## Minimum direct gap and effective hole mass across crystals that contain oxygen

For 8 crystals that contain oxygen, the minimum direct gap and effective hole mass were calculated with PBEsol. The calculations were run in GPAW, and the results are collected in the table below. Before these calculations, all structures were relaxed with PBE. Whether each of these crystals can actually be made is not shown by such calculations. Some are known only on paper.

| crystal | structure | minimum direct gap (eV) | hole mass (mₑ) |
|---|---|---|---|
| LuYSi2O7 | C2 | 4.6 | 2.57 |
| MgSiO3 | C2/c | 4.6 | 3.50 |
| NaLiTa2O6 | R3 | 3.3 | 2.63 |
| YTaO4 | Cmmm | 2.5 | 2.31 |
| BaHfAl2O6 | P4/mmm | 2.4 | 2.05 |
| ZrHfTiO6 | P3m1 | 2.0 | 0.70 |
| VGaO4 | Pmc2_1 | 1.4 | 2.57 |
| BaTiAl2O6 | P4/mmm | 0.8 | 1.79 |

The effective hole mass ranges from 0.70 mₑ for ZrHfTiO6 to 3.50 mₑ for MgSiO3. In general, the minimum direct gap rises with the effective hole mass, though not in every case. The tendency does not hold for VGaO4 and BaHfAl2O6: VGaO4 has the larger effective hole mass, 2.57 mₑ against 2.05 mₑ, but a smaller minimum direct gap, 1.4 eV against 2.4 eV.